Films with (100) faces that contain oxygen: surface energy and ionisation energy

For 9 films with (100) faces that contain oxygen, the table lists surface energy and ionisation energy as calculated at the LDA level in VASP.

| crystal | crystal structure | film | surface energy (J/m²) | ionisation energy (eV) |
|---|---|---|---|---|
| Al2O3(100) | C2/m | 17.0 Å | 0.9 | 7.074 |
| ZrO2(100) | P4_2/nmc | 5.3 Å | 2.0 | 4.881 |
| SnSiO4(100) | P-42_1m | 4.4 Å | 0.9 | 8.255 |
| Zr2TeSO2(100) | P2_1 | 11.6 Å | 1.1 | 5.509 |
| TiO2(100) | C2/m | 5.8 Å | 0.6 | 8.281 |
| SiO2(100) | P4_12_12 | 7.4 Å | 0.6 | 8.163 |
| Mg2ZnO3(100) | P2_1/m | 5.1 Å | 2.6 | 6.709 |
| SiGeO4(100) | Pmn2_1 | 6.9 Å | 2.8 | 7.135 |
| CO2(100) | P4_12_12 | 9.9 Å | 0.6 | 8.461 |

I find the largest value of ionisation energy for CO2(100), 8.461 eV, and the smallest for ZrO2(100), 4.881 eV. As a rule, a higher ionisation energy goes with a lower surface energy here, with some exceptions. SiGeO4(100) goes against this. Its ionisation energy is higher than that of Zr2TeSO2(100) (7.135 eV against 5.509 eV), yet its surface energy is higher (2.8 J/m² against 1.1 J/m²). Although the ionisation energy of Al2O3(100) (7.074 eV) is close to that of SiGeO4(100) (7.135 eV), their values of surface energy, 0.9 J/m² and 2.8 J/m², are well separated.